# Calculated gap between filled and empty levels, maximum shift of a host atom and defect formation energy of point defects in crystals that contain magnesium

The table below lists the gap between filled and empty levels, maximum shift of a host atom and defect formation energy of 14 point defects in crystals that contain magnesium, which I calculated with r2SCAN+D4 in the unnamed plane-wave code.

```
crystal     crystal structure                                                       defect  gap between filled and empty levels (eV)  max. shift of a host atom (Å)  defect formation energy (eV)
MgCd5S6                  P3m1                   Cd vacancy (site 5 of 5), cell of 47 atoms                                       0.0                           0.22                          4.81
MgZnCdO3                 P3m1                                 Cd vacancy, cell of 23 atoms                                       0.0                           0.11                          4.33
Mg3ZnO4                  Cmmm                                 Zn vacancy, cell of 31 atoms                                       0.0                           0.12                          5.96
MgZnCdTe3                P3m1  Cd-on-Te antisite (next to 3 Mg and 1 Zn), cell of 24 atoms                                       0.0                           0.13                          4.52
MgZnO2                   R-3m                                 Zn vacancy, cell of 31 atoms                                       0.0                           0.13                          5.53
MgZn3O4                  P3m1                            Zn interstitial, cell of 33 atoms                                       0.6                           0.81                          4.21
Mg3Zn2O5                 R-3m                   O vacancy (next to 6 Mg), cell of 39 atoms                                       0.8                           0.02                          7.49
Mg2Zn5O7                  R3m                    O vacancy (site 6 of 7), cell of 41 atoms                                       1.2                           0.18                          4.79
MgIn2O4                spinel                                  O vacancy, cell of 27 atoms                                       1.4                           0.26                          4.92
MgZnSiO4                 Imma    O vacancy (next to 1 Mg, 1 Si and 2 Zn), cell of 27 atoms                                       1.8                           0.27                          5.72
MgZn3Cd2O6                 Cm                    O vacancy (site 1 of 6), cell of 35 atoms                                       1.8                           0.34                          2.64
MgCdSe2                   R3m         Se vacancy (next to 3 Cd and 1 Mg), cell of 27 atoms                                       2.1                           0.64                          3.12
MgCdS2                   P3m1                             O interstitial, cell of 37 atoms                                       2.5                           0.67                         -0.63
NaMgF3                   Pnma                             O interstitial, cell of 41 atoms                                       4.4                           1.08                          3.25
```

The 9 crystals that contain zinc have a mean gap between filled and empty levels of 0.7 eV, the others one of 2.1 eV. Where the maximum shift of a host atom is larger, the gap between filled and empty levels is mostly larger as well.

Compare the Cd vacancy in MgCd5S6 and the O vacancy in Mg3Zn2O5. The maximum shift of a host atom is 0.22 Å for the Cd vacancy in MgCd5S6 and 0.02 Å for the O vacancy in Mg3Zn2O5, the gap between filled and empty levels 0.0 eV and 0.8 eV. Here the crystal with the larger maximum shift of a host atom has the smaller gap between filled and empty levels, contrary to the trend. Another exception I want to point out is the Zn interstitial in MgZn3O4 against the O vacancy in MgZnSiO4: the Zn interstitial in MgZn3O4 has the larger maximum shift of a host atom (0.81 Å versus 0.27 Å), but its gap between filled and empty levels of 0.6 eV is smaller than the 1.8 eV of the O vacancy in MgZnSiO4. All defects here carry no charge. Their energies assume that atoms are exchanged with the pure elements.